This table holds calculated band gap and effective electron mass for 6 crystals that contain rubidium. The method was PBE, run in FLEUR. All structures had first been relaxed with PBEsol. The mean atomic mass is not a calculated result. It follows from the formula.

| crystal | structure | band gap (eV) | electron mass (mₑ) | mean atomic mass (u) |
|---|---|---|---|---|
| RbKF2 | P4/mmm | 5.82 | 0.51 | 41 |
| Rb4ClF3 | Pm-3m | 5.26 | 0.48 | 54 |
| RbKPtCl6 | F-43m | 1.81 | 0.67 | 59 |
| CsRb3Cl4 | Im-3m | 5.12 | 0.37 | 66 |
| CsRbBr2 | P4/mmm | 4.27 | 0.33 | 95 |
| Rb2KAu3Sb2 | R-3m | 1.09 | 0.29 | 131 |

Where the mean atomic mass is higher, the band gap is mostly smaller. CsRb3Cl4 and RbKPtCl6 break the tendency. With 66 u, the mean atomic mass of CsRb3Cl4 is higher than the 59 u of RbKPtCl6. Its band gap, 5.12 eV, is larger than the 1.81 eV of RbKPtCl6. RbKF2 has the largest band gap in the table, at 5.82 eV. Rb2KAu3Sb2 has the smallest, at 1.09 eV.